### Results of a calculation of Debye temperature and minimum direct gap for crystals of space group P4_2/mnm

The table below lists the Debye temperature and minimum direct gap of 8 crystals of space group P4_2/mnm, all of which were calculated with PBEsol in Quantum ESPRESSO.

```
crystal  elastic Debye temperature (K)  minimum direct gap (eV)
ZnSe                             214.6                     1.36
ZnO                              353.9                     0.72
BeO                             1137.9                     7.14
AlN                              832.0                     3.75
Ge                               304.0                     0.85
SiO2                            1168.0                     5.39
InP                              247.6                     0.71
GaN                              563.0                     1.89
```

On the whole, the minimum direct gap is larger where the Debye temperature is higher, even if not every pair of crystals follows this pattern. Not all crystals follow the trend, as ZnO and ZnSe show. The Debye temperature is higher for ZnO (353.9 K versus 214.6 K), but the minimum direct gap of ZnO, 0.72 eV, is smaller than that of ZnSe, 1.36 eV. Within the table, SiO2 has the highest Debye temperature, at 1168.0 K, while ZnSe has the lowest, at 214.6 K. The 3 crystals that contain oxygen have a mean Debye temperature of 886.6 K, while the remaining crystals average 432.2 K.